Overview of minimum direct gap and electron affinity in films with (11-20) faces

The values of minimum direct gap and electron affinity shown here for 11 films with (11-20) faces come from LAK calculations carried out in VASP. The crystal structures were relaxed beforehand with PBEsol.

| crystal | crystal structure | film | minimum direct gap (eV) | electron affinity (eV) |
|---|---|---|---|---|
| Si3Sn(11-20) | P3m1 | 4.0 Å, H-capped | 3.504 | 2.47 |
| MgO(11-20) | P6_3/mmc | 5.2 Å | 3.456 | 2.24 |
| CaMgTe2(11-20) | P3m1 | 11.8 Å | 3.005 | 2.52 |
| ScTlSe2(11-20) | R-3m | 3.9 Å | 2.433 | 3.39 |
| AlIn4P5(11-20) | R3m | 8.2 Å | 2.140 | 3.84 |
| CdPbTeSe(11-20) | P3m1 | 11.6 Å | 1.782 | 3.46 |
| GaIn4As2P3(11-20) | R3m | 8.3 Å | 1.738 | 3.75 |
| InAlN2(11-20) | R3m | 9.9 Å | 1.492 | 4.01 |
| BeSiP2(11-20) | – | 11 Å, P at the surface | 1.262 | 5.05 |
| ZnHg4Se5(11-20) | R3m | 8.5 Å | 1.113 | 4.48 |
| Ge2SnS3(11-20) | P3m1 | 5.8 Å | 0.699 | 3.79 |

BeSiP2(11-20) has the largest electron affinity in the table, at 5.05 eV, while MgO(11-20) has the smallest electron affinity, at 2.24 eV. Broadly speaking, crystals whose electron affinity is larger mostly have a smaller minimum direct gap. Comparing AlIn4P5(11-20) and GaIn4As2P3(11-20) shows an exception. The electron affinity is larger for AlIn4P5(11-20) (3.84 eV) than for GaIn4As2P3(11-20) (3.75 eV). The minimum direct gap, however, is larger for AlIn4P5(11-20) (2.140 eV) than for GaIn4As2P3(11-20) (1.738 eV). Taking only the 3 crystals that contain phosphorus, the mean electron affinity is 4.21 eV. For the others it is 3.29 eV.